**Sheets that contain selenium: calculated ionisation energy, electron affinity and band gap**

The ionisation energy, electron affinity and band gap of 12 sheets that contain selenium are listed in the table below. All values were calculated at the LDA level with GPAW. The crystal structures had been relaxed beforehand with rev-vdW-DF2.

| crystal | form | ionisation energy (eV) | electron affinity (eV) | band gap (eV) |
|---|---|---|---|---|
| Sb2Te2Se | 2 layers | 5.115 | 4.95 | 0.166 |
| PtSeS | 3 layers | 5.399 | 5.12 | 0.280 |
| PtSn3Se8 | single layer | 5.989 | 5.16 | 0.832 |
| CrAgP2Se6 | single layer | 5.598 | 4.76 | 0.841 |
| MoSe2 | 4 layers | 5.306 | 4.36 | 0.946 |
| PtSnP2Se6 | single layer | 5.657 | 4.71 | 0.947 |
| W2Te3Se | 2 layers | 5.096 | 4.09 | 1.007 |
| WSe2 | 4 layers | 5.133 | 4.06 | 1.071 |
| PtSe2 | single layer | 5.889 | 4.64 | 1.251 |
| WMoTe2Se2 | single layer | 5.079 | 3.82 | 1.256 |
| WTeSe | single layer | 4.930 | 3.56 | 1.371 |
| PbSeO3 | 2 layers | 6.187 | 3.09 | 3.100 |

The smallest band gap is obtained for Sb2Te2Se, with 0.166 eV, and the largest for PbSeO3, with 3.100 eV. A larger band gap is generally accompanied by a smaller electron affinity, although the trend is not strict. Contrary to this tendency, PtSn3Se8 has a larger band gap than Sb2Te2Se (0.832 eV against 0.166 eV), while its electron affinity is larger (5.16 eV against 4.95 eV). Another deviation is observed for PtSe2, whose band gap is larger than that of W2Te3Se (1.251 eV versus 1.007 eV). Nevertheless, the electron affinity obtained for PtSe2, 4.64 eV, is larger than the 4.09 eV found for W2Te3Se.